The values of densities of states near the Fermi level in this table are calculated, not measured. They come from PBE+SOC runs in GPAW for 8 crystals of the WC type. Before these calculations, each structure had been relaxed with PBEsol. The mean atomic mass is given for reference. It follows from the formula alone.

```
crystal	DOS within 0.2 eV of the Fermi level (states/eV per atom)	mean atomic mass (u)
TaN	0.02	97.48
TaAs	0.13	127.94
TaP	0.14	105.96
AlAg	0.24	67.43
WN	0.53	98.92
PtTe	0.57	161.34
TaC	0.77	96.48
YTe	1.32	108.25
```

The density of states near the Fermi level and the mean atomic mass show no clear relation in this table.